**Calculated density of states near the Fermi level and work function of films that contain germanium**

The table lists density of states near the Fermi level and work function for 8 films that contain germanium. All values were calculated with revPBE in SIESTA 5.4.2. A separate PBE relaxation preceded these calculations.

| crystal | crystal structure | film | DOS within 0.2 eV of the Fermi level (states/eV per atom) | work function (eV) |
|---|---|---|---|---|
| Si2GeC(11-20) | R3m | 5.2 Å | 0.3 | 4.595 |
| NiPtSiGe(110) | P4mm | 9.5 Å | 0.3 | 4.536 |
| Pd2SiGe(100) | Pmn2_1 | 5.2 Å | 0.4 | 4.309 |
| WSiGe(010) | Pmmn | 8.1 Å | 0.7 | 4.302 |
| ZrTiGe2(11-20) | R-3m | 7.6 Å | 0.8 | 4.018 |
| LaIrGe3(100) | I4mm | 4.5 Å | 0.7 | 4.004 |
| Ni2SiGe(010) | Pmc2_1 | 17.2 Å | 0.4 | 3.917 |
| BaScSiGe(010) | – | 8 Å, Ge at the surface | 0.9 | 2.472 |

The work function of Pd2SiGe(100) (4.309 eV) is close to that of WSiGe(010) (4.302 eV). Their density of states near the Fermi level, however, is 0.4 states/eV per atom and 0.7 states/eV per atom respectively. A larger work function mostly goes with a lower density of states near the Fermi level here. Compare WSiGe(010) (work function 4.302 eV, density of states near the Fermi level 0.7 states/eV per atom) with Ni2SiGe(010) (work function 3.917 eV, density of states near the Fermi level 0.4 states/eV per atom). WSiGe(010) has the larger work function, yet the higher density of states near the Fermi level.